**Volume per atom and lattice parameter c of crystals of space group Cm, calculated values**

Listed in this table are 11 crystals of space group Cm, together with their volume per atom and lattice parameter c. All values were calculated with SCAN using GPAW.

| crystal | volume per atom (Å³) | c (Å) |
|---|---|---|
| Al2GaInSb4 | 30.1 | 7.618 |
| Cd12Te2Se9S | 29.2 | 7.534 |
| Mg8TeSeS6 | 24.2 | 7.092 |
| Mg5Zn3TeSeS6 | 22.9 | 6.980 |
| Al2GaInP4 | 21.6 | 6.821 |
| Zn8TeSeS6 | 20.7 | 6.716 |
| Si5Ge4SnC2 | 18.2 | 7.460 |
| LuGaO3 | 16.4 | 5.483 |
| Si2Sn2SO7 | 12.8 | 6.149 |
| Zr2Si2SO7 | 12.3 | 6.101 |
| Hf2Si2SO7 | 12.1 | 6.086 |

At the upper end of the range in lattice parameter c stands Al2GaInSb4, with 7.618 Å. At the lower end stands LuGaO3, with 5.483 Å. Crystals with a larger lattice parameter c tend, on the whole, to have a larger volume per atom as well. The tendency does not hold for Si5Ge4SnC2 and Mg5Zn3TeSeS6. With a lattice parameter c of 7.460 Å, Si5Ge4SnC2 lies above Mg5Zn3TeSeS6 at 6.980 Å, yet the volume per atom of Si5Ge4SnC2 is smaller, with 18.2 Å³ against 22.9 Å³. A similar lattice parameter c, 7.534 Å for Cd12Te2Se9S and 7.460 Å for Si5Ge4SnC2, is accompanied here by a distinct difference in volume per atom, 29.2 Å³ as compared with 18.2 Å³. The mean lattice parameter c is 5.955 Å for the 4 crystals that contain oxygen, as against 7.174 Å for the rest of the table.